**Crystals of space group P-62m: band gaps**

This table collects calculated band gaps for 7 crystals of space group P-62m, obtained with r2SCAN+rVV10 as implemented in VASP. The crystal structures were relaxed with rev-vdW-DF2 before these calculations. No calculation is needed for the mean atomic mass, which is determined by the formula.

| crystal | band gap (eV) | mean atomic mass (u) |
|---|---|---|
| AlBAs2 | 0.000 | 46.91 |
| AlB5N6 | 4.392 | 13.76 |
| B6SbN5 | 0.347 | 21.39 |
| B6AsN5 | 1.217 | 17.48 |
| AlBN2 | 3.068 | 16.45 |
| B6PN5 | 1.488 | 13.82 |
| Al5BN6 | 2.671 | 19.15 |

Where the mean atomic mass is higher, the band gap is in most cases smaller. One case against the tendency: AlBN2, with a higher mean atomic mass than B6PN5 (16.45 u against 13.82 u), has a band gap of 3.068 eV, which is larger than the 1.488 eV of B6PN5.